Results for aluminium-doped crystals: density of states near the Fermi level and substitution energy

For 19 aluminium-doped crystals, the density of states near the Fermi level and substitution energy were calculated with HSE06 using the unnamed plane-wave code, and the results are given below.

| crystal | crystal structure | defect | DOS within 0.4 eV of the Fermi level (states/eV per atom) | substitution energy (eV) |
|---|---|---|---|---|
| YB6 | Pm-3m | Al-doped, cell of 28 atoms | 0.119 | 3.652 |
| Ba3Zn2Au2P4 | P-3m1 | Al-doped, cell of 44 atoms | 0.173 | 0.110 |
| NbN | NiAs type | Al-doped, cell of 36 atoms | 0.183 | 2.313 |
| TiTa2Si2 | P4/mbm | Al-doped, cell of 30 atoms | 0.215 | 0.947 |
| Ba2IrO4 | I4/mmm | Al-doped, cell of 35 atoms | 0.243 | -6.100 |
| In2Ni3Se2 | R-3m | Al-doped, cell of 28 atoms | 0.266 | 0.260 |
| PtSn2 | fluorite | Al-doped, cell of 24 atoms | 0.277 | -0.742 |
| CaAu2Ge2 | I4/mmm | Al-doped, cell of 25 atoms | 0.285 | -0.415 |
| GeSn2Te4 | P-1 | Al-doped, cell of 35 atoms | 0.297 | -0.562 |
| Ti2GaN | P6_3/mmc | Al-doped, cell of 32 atoms | 0.311 | 0.148 |
| SrGa2Au2 | Cmme | Al-doped, cell of 30 atoms | 0.345 | -0.205 |
| YSi2 | I4_1/amd | Al-doped, cell of 30 atoms | 0.354 | -0.251 |
| Ba5Ga5Sn | P-6m2 | Al-doped, cell of 44 atoms | 0.358 | 1.901 |
| Hf5Ge3 | P6_3/mcm | Al-doped, cell of 32 atoms | 0.364 | 0.871 |
| InTe | rock salt | Al-doped, cell of 32 atoms | 0.393 | 0.184 |
| W2B | I4/mcm | Al-doped, cell of 24 atoms | 0.409 | 2.238 |
| Ti10Si3Ge3 | P-62m | Al-doped, cell of 32 atoms | 0.423 | 1.390 |
| Hf3Si2 | P4/mbm | Al-doped, cell of 30 atoms | 0.524 | 1.315 |
| Nb | bcc | Al-doped, cell of 32 atoms | 1.110 | -0.923 |

From these values, no systematic dependence of the substitution energy on the density of states near the Fermi level can be identified. Among the listed crystals, the density of states near the Fermi level of Al-doped Nb is highest and that of Al-doped YB6 is lowest, with 1.110 states/eV per atom and 0.119 states/eV per atom respectively.

Neutral defects are considered, with energies referenced to the pure elements for the atoms exchanged.